**Surface energy, density of states near the Fermi level and band gap of films that contain magnesium**

The values in the table are computed ones: the surface energy, density of states near the Fermi level and band gap of 11 films that contain magnesium, from PBEsol runs in GPAW 26.7.0.

```json
[
  {"crystal": "LuYMgAl(110)", "crystal structure": "F-43m", "film": "10.2 Å", "surface energy (J/m²)": 1.23, "DOS within 0.2 eV of the Fermi level (states/eV per atom)": 0.88, "band gap (eV)": 0.000},
  {"crystal": "LiMgPtSn(110)", "crystal structure": "F-43m", "film": "6.8 Å", "surface energy (J/m²)": 1.08, "DOS within 0.2 eV of the Fermi level (states/eV per atom)": 0.39, "band gap (eV)": 0.000},
  {"crystal": "LiMg(110)", "crystal structure": "CsCl type", "film": "19.4 Å", "surface energy (J/m²)": 0.74, "DOS within 0.2 eV of the Fermi level (states/eV per atom)": 0.49, "band gap (eV)": 0.000},
  {"crystal": "Mg2Hg(100)", "crystal structure": "Pnma", "film": "9.2 Å", "surface energy (J/m²)": 0.75, "DOS within 0.2 eV of the Fermi level (states/eV per atom)": 0.35, "band gap (eV)": 0.000},
  {"crystal": "Mg2Bi(010)", "crystal structure": "Amm2", "film": "5.3 Å", "surface energy (J/m²)": 0.58, "DOS within 0.2 eV of the Fermi level (states/eV per atom)": 0.42, "band gap (eV)": 0.000},
  {"crystal": "MgMnGe(001)", "crystal structure": "P4/nmm", "film": "6.4 Å", "surface energy (J/m²)": 0.92, "DOS within 0.2 eV of the Fermi level (states/eV per atom)": 0.69, "band gap (eV)": 0.000},
  {"crystal": "Y2MgC2(11-20)", "crystal structure": "P-6m2", "film": "5.6 Å", "surface energy (J/m²)": 1.34, "DOS within 0.2 eV of the Fermi level (states/eV per atom)": 0.55, "band gap (eV)": 0.000},
  {"crystal": "MgHgS2(110)", "crystal structure": "P4/mmm", "film": "5.3 Å", "surface energy (J/m²)": 0.33, "DOS within 0.2 eV of the Fermi level (states/eV per atom)": 0.18, "band gap (eV)": 0.000},
  {"crystal": "Mg3Sn(0001)", "crystal structure": "P6_3/mmc", "film": "5.2 Å", "surface energy (J/m²)": 0.60, "DOS within 0.2 eV of the Fermi level (states/eV per atom)": 0.55, "band gap (eV)": 0.000},
  {"crystal": "MgBC(11-20)", "crystal structure": "P-6m2", "film": "7.1 Å", "surface energy (J/m²)": 1.75, "DOS within 0.2 eV of the Fermi level (states/eV per atom)": 0.20, "band gap (eV)": 0.000},
  {"crystal": "BaMg2Ge2(100)", "crystal structure": "I4/mmm", "film": "6.9 Å", "surface energy (J/m²)": 0.95, "DOS within 0.2 eV of the Fermi level (states/eV per atom)": 0.52, "band gap (eV)": 0.000}
]
```

Knowing the surface energy of a crystal in this table tells you little about its density of states near the Fermi level. Sorted from the highest surface energy to the lowest surface energy, the list starts with MgBC(11-20) at 1.75 J/m² and ends with MgHgS2(110) at 0.33 J/m².